**Table of mean nearest-neighbour distance and density for crystals that contain magnesium**

Calculated mean nearest-neighbour distance and density are given for 9 crystals that contain magnesium. The calculations used MACE-MPA-0 and were run in MACE 0.3.16. The mean atomic mass requires no calculation beyond the formula of each crystal.

```
crystal	mean nearest-neighbour distance (Å)	density (g/cm³)	mean atomic mass (u)
Mg2Pb3As3 (P4mm)	2.990	7.4	111.87
Mg2CdHgTe4 (Cm)	2.834	5.1	109.00
LuMg2 (cubic Laves)	3.157	4.9	74.53
MgCd4S5 (R3m)	2.540	4.1	63.42
MgCd2SnO4 (Amm2)	2.083	5.8	53.98
MgZn4CdO6 (Cmmm)	2.131	6.4	41.19
MgAg2C2O6 (R-3)	1.575	4.6	32.73
LiMg2Ga (Heusler)	2.886	2.8	31.32
KMgScH6 (P-6m2)	2.117	2.1	12.71
```

The mean atomic mass and the density broadly rise together: a higher mean atomic mass usually comes with a higher density. A counterexample is LuMg2 against MgZn4CdO6: its mean atomic mass is higher (74.53 u against 41.19 u), but its density of 4.9 g/cm³ is lower than the 6.4 g/cm³ of MgZn4CdO6.

The lower density of LuMg2 compared with MgZn4CdO6 comes from the volume per atom: 25.1 Å³ for LuMg2, 10.8 Å³ for MgZn4CdO6. This more than offsets the heavier atoms of LuMg2. The highest density in the table belongs to Mg2Pb3As3 (7.4 g/cm³), the lowest to KMgScH6 (2.1 g/cm³).